**Bulk modulus, mean nearest-neighbour distance and minimum optical phonon frequency of crystals of space group Pm**

This table gives calculated values of the bulk modulus, mean nearest-neighbour distance and minimum optical phonon frequency for 19 crystals of space group Pm, obtained with PET-OMAD-S+D3(BJ) in UPET.

```
crystal         bulk modulus (GPa)  mean nearest-neighbour distance (Å)  min. optical phonon at Γ (cm⁻¹)
Si7PbC8                      200.8                                1.889                             79.5
SiGePbN4                     145.8                                1.866                             42.4
Mo4TeSe4S3                    74.5                                2.446                             32.8
WMoSe2S2                      76.1                                2.422                             32.6
Si2GePbO8                    220.0                                1.836                            120.8
Cd2Hg2Te3S                    48.7                                2.644                             14.2
AlGa2BiN4                    152.7                                1.950                             84.3
W2Mo2TeSe7                    72.2                                2.522                             31.8
Si7GeC8                      215.6                                1.878                            154.3
BiSb3Te4Se2                   47.0                                2.954                             49.6
MgZn2CdS4                     69.9                                2.338                             44.5
Si7SnC8                      208.4                                1.885                            118.1
Al2In4B2Sb3As5                66.0                                2.349                             37.9
Mo4Te3Se2S3                   70.0                                2.475                             26.4
Ta3SbO10                     203.5                                1.921                             37.9
ScAl3B4N8                    228.5                                1.638                            157.5
In6SbAs4P                     57.2                                2.594                             28.8
ZrSi7C8                      203.1                                1.885                            109.0
MoTeSe                        68.1                                2.567                            102.3
```

Crystals with a higher bulk modulus tend to have a smaller mean nearest-neighbour distance. Compare W2Mo2TeSe7 (bulk modulus 72.2 GPa, mean nearest-neighbour distance 2.522 Å) with Al2In4B2Sb3As5 (bulk modulus 66.0 GPa, mean nearest-neighbour distance 2.349 Å). The bulk modulus is higher for W2Mo2TeSe7, but the mean nearest-neighbour distance is larger, contrary to the tendency. In the same way, the mean nearest-neighbour distance of Ta3SbO10 (1.921 Å) is larger than that of SiGePbN4 (1.866 Å), even though Ta3SbO10 has the higher bulk modulus of the two (203.5 GPa and 145.8 GPa respectively).